The table below collects the distance to the site's neighbours and change in volume per atom for 11 point defects in crystals that contain lithium, computed with CHGNet 0.3.0 in the chgnet package.

| crystal | crystal structure | defect | mean distance to neighbours (Å) | change in volume (%) |
|---|---|---|---|---|
| LiHgP | R3m | Cu-doped, +3% biaxial strain in the (111) plane, cell of 24 atoms | 2.43 | −2.9 |
| LiLa2FeO6 | R-3 | Co-doped, cell of 40 atoms | 1.87 | −0.7 |
| LiCrRu2 | Heusler | Mn-doped, cell of 32 atoms | 2.56 | −0.4 |
| LiGe2N3 | Cmc2_1 | Al-doped, cell of 36 atoms | 1.89 | 0.0 |
| LiCu2P2 | I4/mmm | 10% S | 2.40 | 0.8 |
| LiCl | Immm | Zn-doped, +1.5% biaxial strain in the (110) plane, cell of 54 atoms | 2.48 | 0.8 |
| LiGa4Ru | P4/mmm | Zn-doped, cell of 24 atoms | 2.65 | 1.1 |
| Li2TaSbO6 | R3 | Hf-doped, cell of 40 atoms | 2.07 | 1.1 |
| Li2CuO2 | Immm | 25% F | 2.07 | 3.7 |
| LiSiNO | Pca2_1 | Cd-doped, cell of 32 atoms | 2.21 | 3.9 |
| Li3Al2GaO6 | C2/m | Cd-doped, cell of 36 atoms | 2.21 | 4.8 |

There is no obvious connection in this table between the distance to the site's neighbours of a crystal and its change in volume per atom. Split the table into the 5 crystals that contain oxygen and the others, and the mean distance to the site's neighbours is 2.09 Å for the first group and 2.40 Å for the second.